Listed here are 9 sulfur vacancies together with their outward shift of the neighbours, defect formation energy and maximum shift of a host atom. The values were computed with SevenNet-l3i5 in SevenNet.

| crystal | crystal structure | defect | mean outward shift of neighbours (Å) | defect formation energy (eV) | max. shift of a host atom (Å) |
|---|---|---|---|---|---|
| BeCd3Se2S2 | P3m1 | S vacancy (next to 4 Cd), cell of 31 atoms | −0.4 | 2.8 | 0.90 |
| ZnHgS2 | R3m | S vacancy (next to 3 Hg and 1 Zn), cell of 27 atoms | −0.4 | 0.9 | 0.67 |
| ZnS | P6_3mc | S vacancy (site 1 of 2), cell of 31 atoms | −0.3 | 2.4 | 0.64 |
| MgZn2S3 | P3m1 | S vacancy (next to 4 Zn), cell of 23 atoms | −0.2 | 3.9 | 1.01 |
| Co3Sn2S2 | R-3m | S vacancy, cell of 27 atoms | 0.0 | 1.9 | 0.19 |
| WSeS | – | S vacancy, sheet, cell of 35 atoms | 0.1 | 2.6 | 0.09 |
| Sc4SeS5 | – | S vacancy (site 3 of 5), sheet, cell of 29 atoms | 0.1 | 1.5 | 2.28 |
| Nb4VS8 | P6_3/mmc | S vacancy (4-fold site), cell of 25 atoms | 0.1 | 3.0 | 0.22 |
| CoS2 | Pa-3 | S vacancy, cell of 23 atoms | 0.1 | 0.4 | 0.18 |

The highest defect formation energy in the table is that of the S vacancy in MgZn2S3, at 3.9 eV, and the lowest is that of the S vacancy in CoS2, at 0.4 eV. A plot of the defect formation energy against the maximum shift of a host atom for these crystals would show no clear trend.